This section collects the mean nearest-neighbour distance and elastic constant C11 of 10 crystals that contain sodium. Every value was obtained from PET-MAD-S 1.6+D3(BJ) calculations carried out in UPET 0.3.1.

```
crystal,structure,mean nearest-neighbour distance (Å),C11 (GPa)
Na2ZrMoO6,R3,2.0048,221.8
Na2TiMoO6,R3,1.9253,213.4
NaLiTiMoO6,R3,1.8786,187.9
NaLiZrMoO6,R3,1.9570,169.7
NaSbF4,R-3m,2.2723,119.3
NaAsF4,R-3m,2.1528,106.4
Na4SrSe2F2,P4/mmm,2.4935,66.1
NaLiSe,P4/nmm,2.7018,57.3
NaGaTeS,R3m,2.4060,49.3
NaBiTeSe,P3m1,2.8692,37.7
```

At 2.8692 Å, the mean nearest-neighbour distance of NaBiTeSe is largest among these crystals, and at 1.8786 Å, that of NaLiTiMoO6 is smallest. Sorting the crystals by mean nearest-neighbour distance reveals a general tendency for the elastic constant C11 to be lower where the mean nearest-neighbour distance is larger. The trend does not hold for every pair. For Na2ZrMoO6 the mean nearest-neighbour distance is 2.0048 Å, larger than the 1.8786 Å of NaLiTiMoO6, but the elastic constant C11 of Na2ZrMoO6 is 221.8 GPa, which is higher than the 187.9 GPa found for NaLiTiMoO6.

These calculations do not settle whether every crystal listed can be made, and some of them have so far existed only on paper.